## Calculated ionisation energy and minimum direct gap of films that contain oxygen

Listed here are the ionisation energy and minimum direct gap of 6 films that contain oxygen. Each value was computed with RPBE in GPAW 26.7.0. Before these calculations, all crystal structures had been relaxed with LDA.

```json
[
  {"crystal": "TiO2(110)", "crystal structure": "P4_2/mnm", "film": "12.9 Å", "ionisation energy (eV)": 7.23, "minimum direct gap (eV)": 2.2},
  {"crystal": "Ga3InO6(100)", "crystal structure": "–", "film": "12 Å, In at the surface", "ionisation energy (eV)": 6.59, "minimum direct gap (eV)": 2.4},
  {"crystal": "Ga2O3(100)", "crystal structure": "–", "film": "12 Å, Ga at the surface", "ionisation energy (eV)": 6.95, "minimum direct gap (eV)": 2.5},
  {"crystal": "AlGa3O6(100)", "crystal structure": "–", "film": "12 Å, Al at the surface", "ionisation energy (eV)": 6.65, "minimum direct gap (eV)": 2.8},
  {"crystal": "Si2N2O(010)", "crystal structure": "Cmc2_1", "film": "8.2 Å", "ionisation energy (eV)": 6.38, "minimum direct gap (eV)": 3.2},
  {"crystal": "Ta2O5(110)", "crystal structure": "Cmmm", "film": "7.3 Å", "ionisation energy (eV)": 6.46, "minimum direct gap (eV)": 3.3}
]
```

The minimum direct gap is largest for Ta2O5(110) (3.3 eV) and smallest for TiO2(110) (2.2 eV). The ionisation energy and the minimum direct gap tend to run opposite. A higher ionisation energy usually comes with a smaller minimum direct gap. Compare Ga2O3(100) and Ga3InO6(100). The ionisation energy is higher for Ga2O3(100) (6.95 eV) than for Ga3InO6(100) (6.59 eV). The minimum direct gap is larger for Ga2O3(100) (2.5 eV) than for Ga3InO6(100) (2.4 eV).